Mean nearest-neighbour distance, elastic constant C13, Debye temperature and elastic constant C44 of crystals of three elements

The table lists the mean nearest-neighbour distance, elastic constant C13, Debye temperature and elastic constant C44 of 9 crystals of three elements, calculated with PBEsol in the unnamed plane-wave code.

| crystal | structure | mean nearest-neighbour distance (Å) | C13 (GPa) | elastic Debye temperature (K) | C44 (GPa) |
|---|---|---|---|---|---|
| Sr5Br8Cl2 | P4/n | 3.03 | 18.95 | 197.97 | 14.14 |
| Sn5Te4Se | I4/mmm | 3.07 | 4.82 | 222.69 | 15.46 |
| CdSnAs2 | I-42d | 2.63 | 44.46 | 225.48 | 31.82 |
| NaAlS2 | I-42d | 2.39 | 32.20 | 280.28 | 22.25 |
| CoCu2Ag | P-6m2 | 2.52 | 98.66 | 338.67 | 45.96 |
| AlGa8Ni6 | R-3 | 2.41 | 80.51 | 440.81 | 69.90 |
| Al4CuRh5 | P4/mmm | 2.54 | 153.62 | 494.59 | 120.95 |
| MgSb2O6 | P4_2/mnm | 2.00 | 113.01 | 594.23 | 96.92 |
| Ti3SiC2 | P6_3/mmc | 2.19 | 109.49 | 825.97 | 167.27 |

As a tendency, the Debye temperature was higher for crystals with a higher elastic constant C44. CdSnAs2 and NaAlS2 did not follow this tendency. CdSnAs2 had the higher elastic constant C44 of the two (31.82 GPa against 22.25 GPa), but its Debye temperature of 225.48 K was lower than the 280.28 K of NaAlS2. The calculated elastic constant C44 was highest for Ti3SiC2 (167.27 GPa) and lowest for Sr5Br8Cl2 (14.14 GPa).